This exercise uses 8 films that contain copper. Their mean nearest-neighbour distance and surface energy come from calculations with PBE in VASP.

| crystal | crystal structure | film | mean nearest-neighbour distance (Å) | surface energy (J/m²) |
|---|---|---|---|---|
| AlIn2Cu3O6(010) | C2/m | 14.4 Å | 1.9148 | 0.94 |
| GaCuPCl(11-20) | R3m | 3.9 Å | 2.2133 | 0.31 |
| ZnNi2Cu(110) | Heusler | 8.1 Å | 2.4586 | 1.59 |
| FeCu3(110) | P4/mmm | 3.6 Å | 2.4751 | 1.60 |
| AlCu4(10-11) | R-3m | 9.2 Å | 2.4976 | 1.20 |
| Al2CuAg2(010) | Immm | 3.9 Å | 2.6137 | 1.05 |
| Cu3Sn(0001) | P6_3/mmc | 6.5 Å | 2.6560 | 0.92 |
| LaCuSb2(100) | P4/nmm | 4.4 Å | 2.7920 | 0.72 |

FeCu3(110) has the highest surface energy in the table, 1.60 J/m². The lowest surface energy belongs to GaCuPCl(11-20), with 0.31 J/m². There is no clear connection between the mean nearest-neighbour distance and the surface energy in these data.